The table lists 9 crystals that contain aluminium with their longitudinal speed of sound, Poisson's ratio and density. All values were calculated with MACE-MPA-0 in MACE 0.3.16.

```
crystal      structure  longitudinal speed of sound (km/s)  Poisson's ratio  density (g/cm³)
AlGaB2O6           R-3                               9.126             0.26             4.14
TiCrAlC          P-6m2                               8.037             0.24             4.63
Ti2AlGa         P4/mmm                               6.622             0.26             5.02
Al3SbP2           P3m1                               6.268             0.31             3.15
TiAlRu            I4mm                               6.067             0.30             6.56
Hf3Al5            Pmmm                               5.294             0.24             7.78
Al3Ga2InAs6       P31m                               4.935             0.31             4.43
Al2Ga4As5N        P3m1                               4.887             0.34             4.62
ScAl2InSe6          R3                               4.326             0.32             4.95
```

Here Poisson's ratio and longitudinal speed of sound mostly move in opposite directions. A higher Poisson's ratio usually comes with a lower longitudinal speed of sound. AlGaB2O6 is an exception. Its Poisson's ratio is higher than that of Hf3Al5 (0.26 against 0.24). Yet its longitudinal speed of sound is higher: 9.126 km/s against 5.294 km/s.